Below are 17 crystals that contain thorium. For each, the shear modulus and Poisson's ratio are given. The values come from PBEsol calculations in the unnamed plane-wave code.

| crystal | shear modulus (GPa) | Poisson's ratio |
|---|---|---|
| Th2InH4 (I4/mcm) | 66 | 0.237 |
| Th2AlH4 (I4/mcm) | 66 | 0.241 |
| ThSc3As4 (Pm-3m) | 54 | 0.258 |
| Th4Se3SO4 (I4mm) | 66 | 0.287 |
| ThAl8Cu4 (I4/mmm) | 55 | 0.288 |
| ThPb (R-3m) | 33 | 0.294 |
| Th5Sn3 (P6_3/mcm) | 37 | 0.294 |
| ThN (rock salt) | 91 | 0.297 |
| ThGaSi (I-4m2) | 51 | 0.297 |
| ThRu3Si2 (P6/mmm) | 96 | 0.302 |
| ThP (CsCl type) | 52 | 0.304 |
| ThSi2 (P6/mmm) | 52 | 0.306 |
| ThAg2 (P6/mmm) | 41 | 0.317 |
| ThMg2 (cubic Laves) | 20 | 0.334 |
| ThCd3 (P6_3/mmc) | 20 | 0.384 |
| ThPd (Pnma) | 21 | 0.411 |
| ThRu2 (cubic Laves) | 15 | 0.463 |

The Poisson's ratio and the shear modulus tend to move in opposite directions. A higher Poisson's ratio usually comes with a lower shear modulus. Compare ThRu3Si2 and ThSc3As4. The Poisson's ratio of ThRu3Si2 is higher: 0.302 against 0.258. But its shear modulus is higher: 96 GPa against 54 GPa.

Likewise, the Poisson's ratio of ThP, 0.304, is higher than that of ThPb, 0.294. The shear modulus of ThP is higher, however: 52 GPa compared with 33 GPa. The Poisson's ratio is highest for ThRu2, 0.463, and lowest for Th2InH4, 0.237. ThRu3Si2 and ThSi2 have nearly the same Poisson's ratio: 0.302 and 0.306. Their shear modulus differs clearly: 96 GPa and 52 GPa.